The 10 point defects in crystals that contain phosphorus in the table come with their change in volume per atom and distance to the site's neighbours. These are CHGNet 0.3.0 results from the chgnet package.

| crystal | crystal structure | defect | change in volume (%) | mean distance to neighbours (Å) |
|---|---|---|---|---|
| NbPO5 | P4/nmm | Ta-doped, cell of 28 atoms | -1.01 | 1.959 |
| NbP | I4_1md | Sn-doped, cell of 36 atoms | 1.74 | 2.749 |
| Cs2TiPCl | P-6m2 | As-doped, cell of 35 atoms | 0.30 | 2.563 |
| BP | zinc blende | S-doped, cell of 32 atoms | 0.17 | 2.030 |
| Ga5Sb4P | R3m | 6.67% Ge | 0.19 | 2.650 |
| Mn2P | P-62m | Sb-doped, cell of 27 atoms | 3.96 | 2.554 |
| Al2BP3 | P3m1 | 16.7% Se | 1.89 | 2.510 |
| Ir2P | antifluorite | Co-doped, cell of 24 atoms | -0.91 | 2.322 |
| AlGa2P3 | P3m1 | 5.56% S | -0.20 | 2.453 |
| AlP | zinc blende | Si-doped, cell of 32 atoms | 0.83 | 2.483 |

Crystals with a larger change in volume per atom mostly have a larger distance to the site's neighbours as well. Al2BP3 with 16.7% Se breaks the pattern when set beside Ga5Sb4P with 6.67% Ge. Its change in volume per atom is larger (1.89 % against 0.19 %). Its distance to the site's neighbours, however, is smaller (2.510 Å against 2.650 Å). Likewise, Sb-doped Mn2P and Sn-doped NbP do not follow the tendency. The change in volume per atom is larger for Sb-doped Mn2P (3.96 %) than for Sn-doped NbP (1.74 %). The distance to the site's neighbours of Sb-doped Mn2P is nonetheless smaller (2.554 Å vs. 2.749 Å). Sn-doped NbP has the largest distance to the site's neighbours here (2.749 Å). Ta-doped NbPO5 has the smallest (1.959 Å).